### Crystals that contain barium: elastic constant C11 and formation energy

This section collects elastic constant C11 and formation energy for 9 crystals that contain barium. All values are my own PBE results from the unnamed code. Some of these crystals exist only on paper, and calculations of this kind do not show which of them can be made.

| crystal | C11 (GPa) | formation energy (eV/atom) |
|---|---|---|
| KBa4Sb3O (I4/mcm) | 47.55 | -1.349 |
| BaLaNi2O6 (P4/mmm) | 250.50 | -1.821 |
| Ba2GaSbO6 (P4/mmm) | 248.80 | -2.104 |
| Ba2ZrHfO6 (P4/mmm) | 299.38 | -3.304 |
| BaSnTeO2 (P4/mmm) | 117.44 | -1.090 |
| BaSi2 (P4_332) | 83.74 | -0.374 |
| BaZrTe3 (P6_3/mmc) | 45.70 | -1.184 |
| BaSnSO2 (P4/mmm) | 183.69 | -1.594 |
| BaSnSeO2 (P4/mmm) | 158.20 | -1.440 |

- Crystals with a higher elastic constant C11 mostly have a lower formation energy.
- The tendency does not hold for BaSnTeO2 and KBa4Sb3O. Although BaSnTeO2 has the higher elastic constant C11, 117.44 GPa compared with 47.55 GPa, its formation energy of -1.090 eV/atom is higher than the -1.349 eV/atom of KBa4Sb3O.
- Another case I noted: the elastic constant C11 of BaSi2 is higher than that of BaZrTe3 (83.74 GPa and 45.70 GPa), while its formation energy, at -0.374 eV/atom, is higher than the -1.184 eV/atom I obtained for BaZrTe3.
- At the top end of formation energy is BaSi2 with -0.374 eV/atom. At the bottom end is Ba2ZrHfO6 with -3.304 eV/atom.
- The series BaSnSO2 -1.594 eV/atom, BaSnSeO2 -1.440 eV/atom, BaSnTeO2 -1.090 eV/atom changes only one element, down the group, and the formation energy increases each time.